Table: band gaps of crystals of space group R3

The following table covers 8 crystals of space group R3. It shows their calculated band gaps, obtained with TPSS in VASP. The crystal structures were relaxed beforehand with PBEsol, a different method from the one used for these values. The mean atomic mass is not a calculated result. It follows directly from the formula of each crystal.

```
crystal    mean atomic mass (u)  band gap (eV)
CaTiFe2O6                    30          0.861
AlGa3O6                      33          3.455
SrTiFe2O6                    34          0.856
BaTiFe2O6                    39          0.903
AlGa2InS6                    47          1.177
Co4Si3Ge                     49          0.000
Pd4Si3Ge                     73          0.000
SrSiSb                       79          0.000
```

Consider the series CaTiFe2O6 0.861 eV, SrTiFe2O6 0.856 eV, BaTiFe2O6 0.903 eV. Only one element changes, moving down a group, but the band gap neither rises nor falls all the way. For most crystals here, the band gap and the mean atomic mass change in opposite directions. A larger band gap usually comes with a lower mean atomic mass. The tendency does not hold everywhere. Take AlGa2InS6 and CaTiFe2O6. The band gap of AlGa2InS6 is 1.177 eV and that of CaTiFe2O6 is 0.861 eV, so AlGa2InS6 has the larger band gap. Even so, the mean atomic mass of AlGa2InS6 is higher than that of CaTiFe2O6, 47 u compared with 30 u.